## Minimum direct gaps in crystals of space group Fm-3m

The values in the following table are the minimum direct gaps of 15 crystals of space group Fm-3m. I obtained them from PBE0@PBE calculations carried out in GPAW 26.7.0. The structures used here had been relaxed beforehand with PBEsol, not with the method of the calculations themselves. Of the quantities listed, only the mean atomic mass is not a calculated value, because it is given by the formula.

| crystal | minimum direct gap (eV) | mean atomic mass (u) |
|---|---|---|
| Cs2GeCl6 | 4.27 | 61.24 |
| K2TaNbO6 | 4.34 | 44.80 |
| LaAl2BiO6 | 4.46 | 49.78 |
| Cs2SnBr6 | 3.13 | 95.99 |
| Sr2CaWO6 | 5.38 | 49.52 |
| WTeO6 | 4.23 | 50.93 |
| Cs2PtCl6 | 4.16 | 74.84 |
| BaSrZr2O6 | 5.86 | 50.34 |
| Cs2AgSbF6 | 5.40 | 60.94 |
| Rb2SnBr6 | 2.98 | 85.45 |
| BaSrHf2O6 | 6.17 | 67.79 |
| Cs3AlF6 | 9.61 | 53.97 |
| LaLuAl2O6 | 5.71 | 46.38 |
| Ba2NaClO6 | 3.66 | 42.91 |
| NaLaZr2O6 | 5.37 | 44.03 |

Knowing the mean atomic mass of a crystal in this table tells little about its minimum direct gap. Averaged over the 3 crystals that contain aluminium, the minimum direct gap comes to 6.59 eV, against 4.58 eV for the rest.

Not all of these crystals need be possible to make, and calculations of this kind cannot settle the question. Some exist only on paper.